# Computed volume per atom, Young's modulus and maximum zone-centre phonon frequency without LO shift across crystals of three elements

Calculated volume per atom, Young's modulus and maximum zone-centre phonon frequency without LO shift are given for 18 crystals of three elements, using PET-OMat-S as implemented in UPET.

```
crystal   structure  volume per atom (Å³)  Young's modulus (GPa)  max. phonon at Γ, no LO shift (cm⁻¹)
TaCrP8           C2                 16.07                    166                                496.77
MnCoB2       P2_1/m                  8.04                    379                                723.84
Cu3AgPt          Cm                 13.82                     96                                220.23
Al2Cu5Rh       R-3m                 12.72                     89                                293.77
FeCoSb4        Fdd2                 20.45                    147                                261.74
AlIn2P3       I-4m2                 24.37                     92                                399.40
ZrRuSb         P31m                 19.35                    144                                235.49
VFe2N3        P-3m1                  8.39                    284                                478.74
In4Sb3As      P-43m                 34.75                     48                                179.58
Fe8Co3Ni      Pm-3m                 13.62                     53                                283.54
CrNi10W          Cm                 11.24                    207                                286.42
AlIn4As5         Cm                 28.36                     71                                320.88
Pt2GePb      Pmn2_1                 19.43                     81                                217.34
Co8Si7Ge         Pm                 11.91                    215                                412.43
CoRuSi2        P4mm                 12.40                    200                                409.00
Al3GaAu2       Pmmm                 19.43                     59                                282.32
TaNbV          Imma                 17.04                    122                                367.44
NbV2Al         Ama2                 15.21                     64                                330.94
```

Young's moduli range from 48 GPa for In4Sb3As to 379 GPa for MnCoB2. Crystals with a larger volume per atom tend to have a lower Young's modulus. This does not hold for FeCoSb4 and Fe8Co3Ni: FeCoSb4 has the larger volume per atom (20.45 Å³ against 13.62 Å³), but its Young's modulus is higher (147 GPa against 53 GPa).